For 8 crystals that contain aluminium, the table shows Debye temperature, band gap and volume per atom. These are results of N12 calculations run in VASP.

| crystal | structure | elastic Debye temperature (K) | band gap (eV) | volume per atom (Å³) |
|---|---|---|---|---|
| AlCd2AuSe4 | I-42m | 188 | 0.31 | 26.1 |
| AlAuTe2 | I-42d | 190 | 0.37 | 29.5 |
| AlCd2AgSe4 | I-42m | 206 | 0.89 | 26.3 |
| LiAlCd2Se4 | I-42m | 220 | 1.72 | 25.6 |
| AlAgSiS4 | I-4 | 302 | 3.25 | 21.5 |
| Al3BiAs2 | Imm2 | 305 | 0.57 | 25.1 |
| Al3SbAs2 | Imm2 | 353 | 1.07 | 24.2 |
| Al3As2P | Imm2 | 437 | 1.48 | 21.4 |

The Debye temperature ranges from 188 K for AlCd2AuSe4 to 437 K for Al3As2P. A higher Debye temperature tends to go with a smaller volume per atom, though not in every case. Not every pair follows the tendency. AlAuTe2 has a higher Debye temperature than AlCd2AuSe4 (190 K and 188 K), but its volume per atom is larger (29.5 Å³ and 26.1 Å³). The 3 crystals that contain arsenic have a mean Debye temperature of 365 K. The others average 221 K.